The table lists formation energy, lattice parameter a and density for 11 crystals of space group P3m1 that contain selenium, calculated with LDA in SIESTA.

| crystal | formation energy (eV/atom) | a (Å) | density (g/cm³) |
|---|---|---|---|
| Re4Te7Se | 0.298 | 3.58 | 9.9 |
| GeTeSe | −0.046 | 3.66 | 6.4 |
| Sn4Te7Se | −0.075 | 4.09 | 6.7 |
| PtTeSe | −0.311 | 3.89 | 10.2 |
| TaMo3Te7Se | −0.314 | 3.50 | 8.4 |
| Cd2PbSeS2 | −0.523 | 4.14 | 5.7 |
| Cd2HgSeS2 | −0.530 | 4.15 | 6.2 |
| ZrPt3Te3Se5 | −0.553 | 3.84 | 8.8 |
| Ga4Se3S | −0.629 | 3.69 | 5.0 |
| HfSnSe2S2 | −1.013 | 3.68 | 6.3 |
| Nb2SeS3 | −1.206 | 3.32 | 5.2 |

Lattice parameter a is largest for Cd2HgSeS2 (4.15 Å) and smallest for Nb2SeS3 (3.32 Å). Formation energy and lattice parameter a are not clearly related here.